Here we consider 9 crystals of three elements and report their density, band gap and longitudinal speed of sound, which were calculated at the PBEsol level with Quantum ESPRESSO 7.5.

| crystal | structure | density (g/cm³) | band gap (eV) | longitudinal speed of sound (km/s) |
|---|---|---|---|---|
| LiBO2 | I-42d | 2.88 | 7.2 | 10.48 |
| Zr2HfN3 | P-3m1 | 9.57 | 0.0 | 7.20 |
| Ti3InC | Pm-3m | 6.07 | 0.0 | 6.96 |
| B2BiAs | P-4m2 | 7.60 | 0.2 | 5.40 |
| Al2GeSe | I-42d | 3.62 | 1.1 | 5.30 |
| K3LiF4 | Pm-3m | 2.47 | 5.7 | 5.13 |
| Cu2SiO3 | Cmc2_1 | 4.81 | 1.3 | 4.45 |
| In3As2P | I-4m2 | 5.34 | 0.0 | 4.25 |
| Cs2NiF6 | Fm-3m | 4.21 | 1.7 | 2.59 |

The highest longitudinal speed of sound in the table belongs to LiBO2 (10.48 km/s), and the lowest to Cs2NiF6 (2.59 km/s). Within this table, the longitudinal speed of sound and the density show no clear relation to each other. With longitudinal speeds of sound of 5.40 km/s and 5.30 km/s, B2BiAs and Al2GeSe are almost alike in this respect, but their densities, 7.60 g/cm³ and 3.62 g/cm³, are clearly apart.